**Calculated minimum optical phonon frequency, lattice parameter a and elastic constant C12 of crystals of space group Fm-3m that contain nitrogen**

This table summarizes minimum optical phonon frequency, lattice parameter a and elastic constant C12 of 7 crystals of space group Fm-3m that contain nitrogen, as computed at the PBEsol level with the unnamed plane-wave code.

```
crystal	min. optical phonon at Γ (cm⁻¹)	a (Å)	C12 (GPa)
Mg2Sc6N	62.1	9.0482	49.4
Y6Al2N	51.4	9.4911	40.4
Ca6SiSnN2	65.5	9.5862	38.4
Ca6SnBiN2	81.1	9.6794	31.2
Ca6PbBiN2	70.1	9.7025	30.8
Ca6SiBiN2	64.2	9.5830	29.9
Ca6BiSbN2	84.1	9.6467	25.9
```

We find the lowest minimum optical phonon frequency for Y6Al2N, 51.4 cm⁻¹, and the highest for Ca6BiSbN2, 84.1 cm⁻¹. In general, lattice parameter a and minimum optical phonon frequency rise together in this set. Compared with Ca6BiSbN2, Ca6PbBiN2 has a larger lattice parameter a (9.7025 Å versus 9.6467 Å) and yet a lower minimum optical phonon frequency (70.1 cm⁻¹ versus 84.1 cm⁻¹).